# Calculated Debye temperature, volume per atom, longitudinal speed of sound and bulk modulus of crystals of space group P4/mmm

Listed here are the Debye temperature, volume per atom, longitudinal speed of sound and bulk modulus of 11 crystals of space group P4/mmm, as obtained from optB88-vdW calculations run in CP2K 2026.2.

```
crystal	elastic Debye temperature (K)	volume per atom (Å³)	longitudinal speed of sound (km/s)	bulk modulus (GPa)
CsSnI2Cl	138	44.73	2.760	19.01
CsSnICl2	151	40.16	2.994	21.33
Na2ClF	384	18.24	5.225	33.81
SnPbTeS	211	31.52	3.482	42.81
CdPbSe2	205	27.62	3.407	49.87
AuPt	172	16.85	3.485	190.90
HfTiC2	649	11.46	7.264	239.11
HfTiCN	673	10.96	7.429	259.89
HfTaC2	569	11.75	6.433	283.15
TiTaC2	697	10.71	7.676	291.93
TaNbC2	629	11.30	7.270	311.22
```

In most cases, the crystals with a higher longitudinal speed of sound are those with a smaller volume per atom. One exception is Na2ClF. Its longitudinal speed of sound is higher than that of AuPt (5.225 km/s against 3.485 km/s), and still its volume per atom, at 18.24 Å³, is larger than that of AuPt, at 16.85 Å³. The 5 crystals that contain carbon have a mean longitudinal speed of sound of 7.214 km/s. For the others, the mean is 3.559 km/s.